**Effective hole mass and mean nearest-neighbour distance of crystals of space group Cmcm**

Listed here are 8 crystals of space group Cmcm together with their effective hole mass and mean nearest-neighbour distance, each value having been calculated at the r2SCAN level in the unnamed code. The calculations say nothing about whether all of these crystals can be prepared, and some of them have so far existed only on paper.

| crystal | hole mass (mₑ) | mean nearest-neighbour distance (Å) |
|---|---|---|
| YGa2N3 | 0.381 | 2.013 |
| Sc3AlGaN5 | 0.349 | 2.119 |
| BiPS4 | 1.250 | 2.139 |
| YIn2N3 | 0.666 | 2.192 |
| WPb3BrClO5 | 0.834 | 2.245 |
| Tl2PbO3 | 0.295 | 2.253 |
| La2PbO4 | 1.129 | 2.394 |
| Cs2InAgBr3Cl3 | 0.670 | 2.837 |

Knowing the effective hole mass of a crystal in the table gives little indication of its mean nearest-neighbour distance. A similar effective hole mass does not imply a similar mean nearest-neighbour distance: YIn2N3 and Cs2InAgBr3Cl3 have effective hole masses of 0.666 mₑ and 0.670 mₑ but mean nearest-neighbour distances of 2.192 Å and 2.837 Å. The mean nearest-neighbour distance ranges from 2.013 Å for YGa2N3 to 2.837 Å for Cs2InAgBr3Cl3.